This table gives the bulk modulus and elastic constant C13 of 17 crystals that contain gallium. The values are results of calculations with SevenNet-l3i5+D3(BJ) in SevenNet.

| crystal | structure | bulk modulus (GPa) | C13 (GPa) |
|---|---|---|---|
| AgGaS2 | I-42d | 67.5 | 59.74 |
| Sc2GaInN4 | P-42m | 146.0 | 125.51 |
| Ga3InS4 | P3m1 | 32.9 | 8.51 |
| GaIn5Se5S | P3m1 | 29.7 | 12.19 |
| GaInSe2 | P6_3mc | 31.2 | 12.96 |
| Y2GaInN4 | P-42m | 133.8 | 120.43 |
| GaAlP2 | P3m1 | 87.4 | 49.28 |
| GaAgTe2 | I-42d | 43.9 | 39.30 |
| GaAlN2 | P3m1 | 190.9 | 97.67 |
| ScZn3GaO6 | R3m | 150.8 | 88.45 |
| GaAlAs2 | P3m1 | 67.2 | 39.62 |
| Ga2InP3 | P6_3mc | 68.3 | 40.41 |
| YGa2InO6 | P-3m1 | 166.4 | 131.26 |
| Ga4TeSeS2 | P3m1 | 27.6 | 12.55 |
| ScGa2InO6 | P-3m1 | 178.3 | 129.47 |
| GaInS2 | P6_3mc | 37.8 | 17.16 |
| GaInS3 | R3c | 69.8 | 36.63 |

The elastic constant C13 spans a range from 8.51 GPa for Ga3InS4 to 131.26 GPa for YGa2InO6. On the whole, the bulk modulus is higher where the elastic constant C13 is higher. This is a tendency, not a law. Not every pair follows this. AgGaS2 has an elastic constant C13 of 59.74 GPa, and GaInS3 one of 36.63 GPa. The bulk modulus of AgGaS2 is lower, however, at 67.5 GPa compared with 69.8 GPa. Of the crystals listed, 3 contain oxygen. Their mean elastic constant C13 is 116.39 GPa. The mean for the remainder is 48.00 GPa.